Here are 14 crystals of space group P4/nmm. The volume per atom and density of states near the Fermi level in each row come from PBEsol calculations run in VASP 6.6.1.

```
crystal    volume per atom (Å³)  DOS within 0.2 eV of the Fermi level (states/eV per atom)
Zn2Sb                    18.644                                                       0.37
CaZn2Si2                 17.611                                                       0.21
ZrAgSiAs                 17.342                                                       0.22
LaZn2GaAs                19.469                                                       0.28
NaMnSb                   22.988                                                       0.66
Nb2Cu3                   13.914                                                       0.82
AgMo                     16.194                                                       0.78
TiNbN2                    9.940                                                       0.44
LuTiGe                   19.327                                                       0.85
NbAgSi2                  15.237                                                       0.22
CeMoSi                   19.379                                                       2.27
CaNiGeH                  14.729                                                       0.36
PdSi                     13.964                                                       0.25
AlAuSeO                  15.919                                                       0.13
```

The density of states near the Fermi level ranges from 0.13 states/eV per atom for AlAuSeO up to 2.27 states/eV per atom for CeMoSi. In this table the density of states near the Fermi level and the volume per atom show no clear relation.